We consider 13 crystals that contain aluminium. Their effective electron mass and effective hole mass were calculated with CP2K at the LDA level and are listed below. The geometries entering these calculations come from an earlier relaxation with PBE. The column with the mean atomic mass requires no calculation, since it is determined by the formula alone.

```json
[
  {"crystal": "Y2ScAl3N6", "structure": "Pmmm", "mean atomic mass (u)": 32, "electron mass (mₑ)": 0.227, "hole mass (mₑ)": 0.27},
  {"crystal": "ScAlBi2O6", "structure": "R3", "mean atomic mass (u)": 59, "electron mass (mₑ)": 0.967, "hole mass (mₑ)": 2.62},
  {"crystal": "Al5GaN6", "structure": "Cm", "mean atomic mass (u)": 24, "electron mass (mₑ)": 0.292, "hole mass (mₑ)": 0.67},
  {"crystal": "AlGa7N8", "structure": "Cm", "mean atomic mass (u)": 39, "electron mass (mₑ)": 0.178, "hole mass (mₑ)": 0.43},
  {"crystal": "Sc3Al2N5", "structure": "Immm", "mean atomic mass (u)": 26, "electron mass (mₑ)": 0.312, "hole mass (mₑ)": 0.40},
  {"crystal": "ScAl3In4N8", "structure": "Cm", "mean atomic mass (u)": 44, "electron mass (mₑ)": 0.167, "hole mass (mₑ)": 0.48},
  {"crystal": "YAl3B2N6", "structure": "P3m1", "mean atomic mass (u)": 23, "electron mass (mₑ)": 1.544, "hole mass (mₑ)": 0.78},
  {"crystal": "Sc4AlInN6", "structure": "Pmmn", "mean atomic mass (u)": 34, "electron mass (mₑ)": 0.375, "hole mass (mₑ)": 0.48},
  {"crystal": "Y4AlInN6", "structure": "Pmmn", "mean atomic mass (u)": 48, "electron mass (mₑ)": 0.312, "hole mass (mₑ)": 0.43},
  {"crystal": "Y2Sc2AlIn3N8", "structure": "P2", "mean atomic mass (u)": 47, "electron mass (mₑ)": 0.180, "hole mass (mₑ)": 0.64},
  {"crystal": "ScAl2BN4", "structure": "P3m1", "mean atomic mass (u)": 21, "electron mass (mₑ)": 0.775, "hole mass (mₑ)": 0.98},
  {"crystal": "Al2Ga4As3P3", "structure": "Cm", "mean atomic mass (u)": 54, "electron mass (mₑ)": 0.130, "hole mass (mₑ)": 0.19},
  {"crystal": "Al4InBN6", "structure": "P3m1", "mean atomic mass (u)": 26, "electron mass (mₑ)": 0.462, "hole mass (mₑ)": 0.74}
]
```

ScAlBi2O6 shows the largest effective hole mass in the table (2.62 mₑ), while the smallest belongs to Al2Ga4As3P3 (0.19 mₑ). A tendency can be seen in the table: a larger effective hole mass mostly comes with a larger effective electron mass. An exception is ScAl3In4N8. Its effective hole mass of 0.48 mₑ exceeds the 0.40 mₑ of Sc3Al2N5, but its effective electron mass, 0.167 mₑ, is smaller than that of Sc3Al2N5, 0.312 mₑ.